Films that contain cerium: surface energy, work function and mean nearest-neighbour distance

For 7 films that contain cerium, surface energy, work function and mean nearest-neighbour distance were calculated with PBEsol using the unnamed plane-wave code. The results are given below.

| crystal | crystal structure | film | surface energy (J/m²) | work function (eV) | mean nearest-neighbour distance (Å) |
|---|---|---|---|---|---|
| CeAl3(111) | Cu3Au type | 9.9 Å | 1.3 | 3.47 | 2.8857 |
| CeGaNi2As(100) | I4mm | 8.1 Å | 1.5 | 4.02 | 2.4271 |
| CeCu2SiGe(100) | I4mm | 4.1 Å | 1.7 | 3.98 | 2.4660 |
| CeNiAs(11-20) | P6_3/mmc | 4.0 Å | 1.5 | 3.66 | 2.4622 |
| Ce2AsN(11-20) | R-3m | 5.6 Å | 1.3 | 3.03 | 2.5084 |
| CeB6(111) | Pm-3m | 4.7 Å | 1.9 | 4.12 | 1.7901 |
| CeCo2Si2(100) | I4/mmm | 5.8 Å | 2.2 | 4.02 | 2.3649 |

Mean surface energy: 1.4 J/m² for the 3 crystals that contain arsenic, 1.8 J/m² for the remaining crystals. On the whole, mean nearest-neighbour distance decreases as surface energy increases. Entries with a higher surface energy mostly show a smaller mean nearest-neighbour distance. The tendency does not hold for CeCu2SiGe(100) compared with CeGaNi2As(100). Although the surface energy of CeCu2SiGe(100) is higher (1.7 J/m² against 1.5 J/m²), its mean nearest-neighbour distance, 2.4660 Å, is larger than the 2.4271 Å of CeGaNi2As(100).